**Table of films with (100) faces with band gap and electron affinity**

This table covers 13 films with (100) faces. For each crystal it gives the band gap and electron affinity. The values come from calculations with HSE06 in the unnamed plane-wave code. The crystal structures were relaxed beforehand with PBE.

```
crystal,crystal structure,film,band gap (eV),electron affinity (eV)
Al2O3(100),Pbcn,14.2 Å,5.667,1.567
SrCaSi(100),Pnma,8.1 Å,0.571,1.827
Sr2HfSnO6(100),I4/m,5.8 Å,4.291,2.048
GdScO3(100),Pnma,11.5 Å,4.614,2.115
Sc3GaN4(100),I4/mmm,6.7 Å,2.161,2.256
Y2Sc2InN5(100),C2/m,9.6 Å,0.181,2.961
Sr2NiWO6(100),I4/m,11.2 Å,2.878,3.406
Pb6Te2SeS3(100),C2/m,13.2 Å,1.457,3.546
ZnCd4Te5(100),Imm2,9.2 Å,2.210,3.611
GaIn4As5(100),Imm2,8.6 Å,1.424,3.902
PbSbClO2(100),Cmcm,5.7 Å,2.869,4.041
Mg2SnO4(100),Pbam,7.8 Å,3.207,4.456
SnO2(100),P4_2/nmc,10.8 Å,1.629,6.030
```

- The electron affinity ranges from 1.567 eV for Al2O3(100) to 6.030 eV for SnO2(100).
- For these crystals, knowing the band gap does not help to guess the electron affinity.
- Take the 3 crystals that contain tin. Their electron affinities average 4.178 eV. The remaining crystals average 2.923 eV.